# Crystals with the wurtzite structure: density and lattice parameter a

I calculated the density and lattice parameter a of 8 crystals with the wurtzite structure with PET-OMAD-S in UPET 0.3.1, and the results are in the table below. I added the mean atomic mass for comparison. It comes from the formula, not from the calculations.

\begin{tabular}{lrrr}
\hline
crystal & mean atomic mass (u) & density (g/cm³) & a (Å) \\
\hline
ScTe & 86.3 & 4.42 & 4.266 \\
GeSe & 75.8 & 4.70 & 4.694 \\
NbP & 61.9 & 5.48 & 3.306 \\
AgI & 117.4 & 5.77 & 4.568 \\
BSb & 66.3 & 6.18 & 3.675 \\
CuH & 32.3 & 6.97 & 2.782 \\
GePb & 139.9 & 7.34 & 4.455 \\
IrSi & 110.2 & 9.84 & 3.780 \\
\hline
\end{tabular}

Crystals with a higher mean atomic mass mostly have a larger lattice parameter a as well. This does not hold for GePb and GeSe. Although GePb has a higher mean atomic mass, 139.9 u against 75.8 u, its lattice parameter a of 4.455 Å is smaller than the 4.694 Å of GeSe. GeSe has the largest lattice parameter a in the table, 4.694 Å, and CuH the smallest, 2.782 Å.